Band gap and density of crystals of space group I-42m that contain oxygen

The band gap and density given here for 8 crystals of space group I-42m that contain oxygen were obtained by calculation, using PBEsol as implemented in VASP.

```json
[
  {"crystal": "ZrHf2NbO8", "band gap (eV)": 0.0, "density (g/cm³)": 8.6},
  {"crystal": "VAu3O4", "band gap (eV)": 0.0, "density (g/cm³)": 9.8},
  {"crystal": "CaRu2PbO6", "band gap (eV)": 0.0, "density (g/cm³)": 7.8},
  {"crystal": "HfNb3O8", "band gap (eV)": 0.0, "density (g/cm³)": 7.7},
  {"crystal": "RbLaSn2O6", "band gap (eV)": 1.5, "density (g/cm³)": 6.9},
  {"crystal": "KLaSn2O6", "band gap (eV)": 1.7, "density (g/cm³)": 6.4},
  {"crystal": "NaLaSn2O6", "band gap (eV)": 2.0, "density (g/cm³)": 6.4},
  {"crystal": "KZr2BiO6", "band gap (eV)": 2.4, "density (g/cm³)": 6.4}
]
```

The density and the band gap tend to run in opposite directions here: a higher density usually comes with a smaller band gap. The series NaLaSn2O6 2.0 eV, KLaSn2O6 1.7 eV, RbLaSn2O6 1.5 eV replaces one element by the next heavier member of its group each time. The band gap decreases at each step.

Band gaps calculated with PBEsol are usually smaller than measured ones. These results do not tell whether every crystal listed can actually be made. Some are known only from calculations.